## Calculated density, volume per atom and isotopically pure lattice thermal conductivity at 300 K of crystals that contain nitrogen

Listed are 6 crystals that contain nitrogen with their density, volume per atom and isotopically pure lattice thermal conductivity at 300 K, as calculated with PBEsol in the unnamed plane-wave code.

| crystal | structure | density (g/cm³) | volume per atom (Å³) | lattice thermal conductivity at 300 K, single isotopes (W/(m K)) |
|---|---|---|---|---|
| Ga7InN8 | P3m1 | 6.265 | 11.843 | 112.18 |
| VZn2N3 | Cmc2_1 | 5.466 | 11.327 | 25.16 |
| Al3InN4 | Amm2 | 4.488 | 11.644 | 80.25 |
| ScAlN2 | Pmmn | 4.239 | 9.788 | 14.36 |
| GaAl3N4 | P6_3mc | 4.013 | 10.690 | 119.40 |
| Al4GaN5 | I-4 | 3.860 | 10.656 | 97.75 |

Among these crystals the density is highest for Ga7InN8 (6.265 g/cm³) and lowest for Al4GaN5 (3.860 g/cm³). The volume per atom broadly follows the density: crystals whose density is higher mostly have a larger volume per atom.

VZn2N3 departs from this: its density is higher than that of Al3InN4 (5.466 g/cm³ against 4.488 g/cm³), yet its volume per atom is smaller (11.327 Å³ against 11.644 Å³). In g/cm³, density equals 1.6605 times the mean atomic mass in u divided by the volume per atom in Å³.